# Calculated density, minimum optical phonon frequency, maximum zone-centre phonon frequency without LO shift and volume per atom for crystals of space group I4mm

Listed below are the density, minimum optical phonon frequency, maximum zone-centre phonon frequency without LO shift and volume per atom of 18 crystals of space group I4mm, as calculated with PET-OMat-S in UPET.

| crystal | density (g/cm³) | min. optical phonon at Γ (cm⁻¹) | max. phonon at Γ, no LO shift (cm⁻¹) | volume per atom (Å³) |
|---|---|---|---|---|
| GaFeMo | 9.14 | 175.6 | 255.74 | 13.41 |
| ZrWO5 | 4.18 | −166.4 | 977.33 | 20.14 |
| Cd4SnTe2S3 | 6.03 | −98.0 | 283.07 | 25.31 |
| BaNi2GePb | 7.78 | −54.8 | 244.63 | 22.81 |
| MgRhGe3 | 6.12 | 64.4 | 240.62 | 18.73 |
| Hf2TiNb2C5 | 9.29 | 97.6 | 676.17 | 11.64 |
| GaIn4As4P | 6.27 | −60.0 | 229.40 | 22.78 |
| ZrHfGa6 | 8.19 | 66.4 | 229.24 | 17.44 |
| Al3CuPt | 7.76 | 56.5 | 302.51 | 14.54 |
| KNaCoF4 | 3.12 | −77.8 | 434.34 | 14.96 |
| BaNi2AsP | 6.15 | 48.2 | 321.62 | 19.47 |
| SmInRh2Bi | 9.82 | 42.9 | 219.22 | 23.01 |
| LaGaNi2Si | 6.88 | 68.3 | 335.62 | 17.10 |
| Ni6SiS2 | 6.74 | 53.3 | 441.63 | 12.17 |
| Ti3CrMoN5 | 6.29 | 68.3 | 629.37 | 9.54 |
| GaNiSn | 7.58 | 30.9 | 158.17 | 18.05 |
| Mg2SnSe2S | 4.34 | −84.8 | 256.35 | 22.76 |
| LuCo2GeSn | 9.29 | 83.1 | 298.36 | 17.31 |

- In most cases, the crystal with the higher density also has the higher minimum optical phonon frequency.
- SmInRh2Bi and LaGaNi2Si go against this tendency. With a density of 9.82 g/cm³, SmInRh2Bi is above LaGaNi2Si (6.88 g/cm³), while the minimum optical phonon frequency of SmInRh2Bi, 42.9 cm⁻¹, is lower than that of LaGaNi2Si, 68.3 cm⁻¹.
- BaNi2GePb and MgRhGe3 form a further exception: BaNi2GePb has the higher density of the two (7.78 g/cm³ against 6.12 g/cm³), but its minimum optical phonon frequency is lower than that of MgRhGe3 (−54.8 cm⁻¹ against 64.4 cm⁻¹).

Look for negative entries among the phonon frequencies. Each one marks an imaginary frequency, which means the structure would not stay in this form.